# Crystals that contain oxygen: effective electron mass and maximum zone-centre phonon frequency without LO shift

CP2K 2026.2 was used with PBE+D3(BJ) for all entries. The table holds effective electron mass and maximum zone-centre phonon frequency without LO shift. It covers 8 crystals that contain oxygen.

| crystal | structure | electron mass (mₑ) | max. phonon at Γ, no LO shift (cm⁻¹) |
|---|---|---|---|
| AlAsO4 | P3_221 | 0.53 | 944.3 |
| LiAsO2 | R-3m | 0.39 | 472.9 |
| KBiO2 | R-3m | 0.33 | 395.0 |
| RbBiO2 | R-3m | 0.32 | 384.4 |
| CsBiO2 | R-3m | 0.32 | 372.2 |
| Al2GaInO6 | R3 | 0.30 | 689.6 |
| TlSbO2 | P4mm | 0.30 | 433.3 |
| PbO | P4/nmm | 0.29 | 428.6 |

Compare the maximum zone-centre phonon frequency without LO shift with the effective electron mass. No clear pattern appears. AlAsO4 has the highest maximum zone-centre phonon frequency without LO shift in the table, at 944.3 cm⁻¹. CsBiO2 has the lowest, at 372.2 cm⁻¹.

Split the table into two groups. The 3 crystals that contain bismuth have a mean maximum zone-centre phonon frequency without LO shift of 383.9 cm⁻¹. The rest average 593.7 cm⁻¹. Here the maximum zone-centre phonon frequency without LO shift drops steadily: KBiO2 395.0 cm⁻¹, RbBiO2 384.4 cm⁻¹, CsBiO2 372.2 cm⁻¹. The only change is one element, going down its group.